### Crystals of space group P2/m: minimum optical phonon frequency and maximum zone-centre phonon frequency without LO shift

Calculated minimum optical phonon frequency and maximum zone-centre phonon frequency without LO shift of 10 crystals of space group P2/m. Method PET-OMat-S, program UPET.

| crystal | min. optical phonon at Γ (cm⁻¹) | max. phonon at Γ, no LO shift (cm⁻¹) |
|---|---|---|
| Ta7W | 62.0 | 153.6 |
| ZrHf2WN4 | -111.8 | 555.8 |
| Ag2Au3Pd2Si3 | 35.7 | 377.1 |
| Au3Pd2Pt2Rh | 48.1 | 195.4 |
| MnFe2CoPt2 | 42.2 | 261.6 |
| TiNb7N8 | -187.2 | 552.8 |
| Sr3Mg3N4 | 53.6 | 692.5 |
| CrMoTe2C2 | -387.1 | 694.4 |
| Lu2Fe3Ru3Si4 | -43.3 | 462.8 |
| Fe3Ag4Pd3Pt2 | 58.6 | 204.0 |

Ta7W has the highest minimum optical phonon frequency (62.0 cm⁻¹), and CrMoTe2C2 has the lowest minimum optical phonon frequency (-387.1 cm⁻¹). On the whole, the higher the minimum optical phonon frequency, the lower the maximum zone-centre phonon frequency without LO shift. Against the trend, Sr3Mg3N4 has a higher minimum optical phonon frequency than Ag2Au3Pd2Si3, 53.6 cm⁻¹ against 35.7 cm⁻¹, while its maximum zone-centre phonon frequency without LO shift of 692.5 cm⁻¹ is higher than the 377.1 cm⁻¹ of Ag2Au3Pd2Si3. Averaged over the 3 crystals that contain platinum, minimum optical phonon frequency is 49.6 cm⁻¹. The remaining crystals average -82.6 cm⁻¹.

Phonon frequencies listed as negative are imaginary. Where they occur, the structure is not stable in this form.